**Distance to the site's neighbours, change in volume per atom and substitution energy of bismuth-doped crystals**

For 15 bismuth-doped crystals, the distance to the site's neighbours, change in volume per atom and substitution energy were calculated with PBE in GPAW 26.7.0 and are given in the table.

| crystal | crystal structure | defect | mean distance to neighbours (Å) | change in volume (%) | substitution energy (eV) |
|---|---|---|---|---|---|
| Sb2AsPO10 | C2 | Bi-doped, cell of 28 atoms | 2.13 | 2.719 | 2.13 |
| SiC | P3m1 | Bi-doped, cell of 40 atoms | 2.16 | 3.253 | 6.21 |
| CdPtF6 | R-3 | Bi-doped, cell of 32 atoms | 2.16 | 4.910 | -2.96 |
| ZrHfO4 | P-4m2 | Bi-doped, cell of 24 atoms | 2.22 | 3.182 | 8.09 |
| Si5GeSnC5 | P3m1 | Bi-doped, cell of 48 atoms | 2.26 | 2.934 | 4.77 |
| SrCaF4 | P4/mmm | Bi-doped, cell of 24 atoms | 2.59 | 4.230 | 7.00 |
| AlGa2As3 | P3m1 | Bi-doped, cell of 24 atoms | 2.67 | 2.812 | 1.13 |
| Ga3AlAs4 | Amm2 | Bi-doped, cell of 32 atoms | 2.68 | 2.072 | 1.08 |
| SiGe | R3m | Bi-doped, cell of 42 atoms | 2.70 | 1.758 | 1.52 |
| Si7Ge | R3 | Bi-doped, cell of 32 atoms | 2.72 | 2.031 | 1.07 |
| ZrTiSi2 | Pmn2_1 | Bi-doped, cell of 32 atoms | 2.83 | 2.796 | 2.89 |
| GeSn2C | P3m1 | Bi-doped, cell of 36 atoms | 2.85 | 2.260 | 1.12 |
| SnSe2 | I4_1/amd | Bi-doped, cell of 24 atoms | 2.90 | 1.361 | 0.68 |
| Sn2SeS3 | Ima2 | Bi-doped, cell of 24 atoms | 3.09 | 0.821 | 0.92 |
| Ca3TeC | Pm-3m | Bi-doped, cell of 35 atoms | 3.52 | -0.206 | 0.63 |

Of all entries, Bi-doped CdPtF6 has the largest change in volume per atom (4.910 %) and Bi-doped Ca3TeC the smallest change in volume per atom (-0.206 %). A larger distance to the site's neighbours mostly goes with a smaller change in volume per atom in this table. Bi-doped SrCaF4 and Bi-doped Sb2AsPO10 are one exception to this tendency: Bi-doped SrCaF4 has the larger distance to the site's neighbours (2.59 Å against 2.13 Å), yet its change in volume per atom is larger (4.230 % against 2.719 %). With a distance to the site's neighbours of 2.13 Å, Bi-doped Sb2AsPO10 is close to Bi-doped CdPtF6 at 2.16 Å. The change in volume per atom of Bi-doped Sb2AsPO10, 2.719 %, differs clearly from the 4.910 % of Bi-doped CdPtF6. The defects are neutral. For their energies, atoms are taken from or given to the pure elements.